**On the outward shift of the neighbours, gap between filled and empty levels and defect formation energy of point defects in crystals that contain magnesium**

Calculations with PBE in VASP gave the outward shift of the neighbours, gap between filled and empty levels and defect formation energy of 9 point defects in crystals that contain magnesium, which are collected in the table below.

| crystal | crystal structure | defect | mean outward shift of neighbours (Å) | gap between filled and empty levels (eV) | defect formation energy (eV) |
|---|---|---|---|---|---|
| Mg2SiSnN4 | I-4 | Mg-on-Si antisite, cell of 40 atoms | 0.272 | 0.00 | 5.50 |
| Mg3ZnF8 | Pmmm | Mg vacancy (site 3 of 3), cell of 35 atoms | 0.171 | 0.00 | 12.00 |
| LiMg6GaO8 | P4/mmm | Ga-on-Mg antisite (site 3 of 3), cell of 32 atoms | −0.056 | 0.00 | 4.01 |
| MgV2O6 | C2/m | V vacancy, cell of 26 atoms | −0.023 | 0.02 | 10.69 |
| Mg4Te3S | P-4m2 | Mg vacancy (next to 4 Te), +0.75% biaxial strain in the (001) plane, cell of 31 atoms | 0.310 | 0.68 | 3.28 |
| MgZn2O3 | P3m1 | Mg-on-Zn antisite (site 1 of 2), +0.75% biaxial strain in the (0001) plane, cell of 24 atoms | −0.020 | 1.41 | −2.42 |
| Mg3Zn2CdO6 | Cm | Mg-on-Zn antisite (site 2 of 2), cell of 36 atoms | −0.021 | 1.50 | −2.43 |
| MgZnSeS | P3m1 | S vacancy, cell of 35 atoms | −0.005 | 1.55 | 3.62 |
| Mg3Cd3SeS5 | P3m1 | Se-on-S antisite (site 2 of 5), cell of 36 atoms | 0.091 | 1.56 | 0.19 |

No crystal in the table exceeded the Mg vacancy in Mg4Te3S in outward shift of the neighbours (0.310 Å), and none fell below the Ga-on-Mg antisite in LiMg6GaO8 (−0.056 Å). The outward shift of the neighbours and the defect formation energy did not appear to be related in any clear way for these crystals. For the 4 crystals in the table that contain oxygen, the outward shift of the neighbours averaged −0.030 Å. The remaining crystals averaged 0.168 Å. The defects considered here were neutral. Their energies were calculated for atoms exchanged with the pure elements.